Below are the maximum shift of a host atom, gap between filled and empty levels and outward shift of the neighbours of 9 point defects in crystals that contain tellurium. The values are results of PBE+D3(BJ) calculations carried out with GPAW.

| crystal | crystal structure | defect | max. shift of a host atom (Å) | gap between filled and empty levels (eV) | mean outward shift of neighbours (Å) |
|---|---|---|---|---|---|
| Mo2TeSe2S | P3m1 | Se-on-Te antisite, cell of 24 atoms | 0.03 | 0.42 | -0.03 |
| Ga2TeSe | P-6m2 | Te-on-Se antisite, cell of 32 atoms | 0.07 | 0.24 | 0.07 |
| WMoTeS3 | P3m1 | Te-on-S antisite (site 1 of 3), cell of 24 atoms | 0.07 | 0.43 | 0.07 |
| Ga6TeSe5 | Cm | Te-on-Se antisite (site 5 of 5), cell of 36 atoms | 0.08 | 0.68 | 0.07 |
| WMoTe2S2 | P-6m2 | S-on-W antisite, cell of 24 atoms | 0.08 | 0.00 | 0.06 |
| Bi3Te2Se | P3m1 | Se vacancy (site 2 of 2), cell of 35 atoms | 0.20 | 0.15 | -0.20 |
| Ga4TeSe2S | P3m1 | S vacancy (site 1 of 2), cell of 47 atoms | 0.21 | 0.00 | -0.21 |
| Ga2In2TeSe3 | P3m1 | In-on-Te antisite, cell of 32 atoms | 0.32 | 0.00 | -0.25 |
| InTe | R3m | Te vacancy (site 2 of 2), +1.2% biaxial strain in the (0001) plane, cell of 27 atoms | 0.51 | 0.03 | -0.44 |

The 3 crystals that contain molybdenum have a mean outward shift of the neighbours of 0.03 Å. For the others, the mean is -0.16 Å. For most crystals in the table, a larger maximum shift of a host atom corresponds to a smaller outward shift of the neighbours. The Te-on-Se antisite in Ga6TeSe5 has a larger maximum shift of a host atom than the Se-on-Te antisite in Mo2TeSe2S (0.08 Å against 0.03 Å), but its outward shift of the neighbours is larger (0.07 Å against -0.03 Å).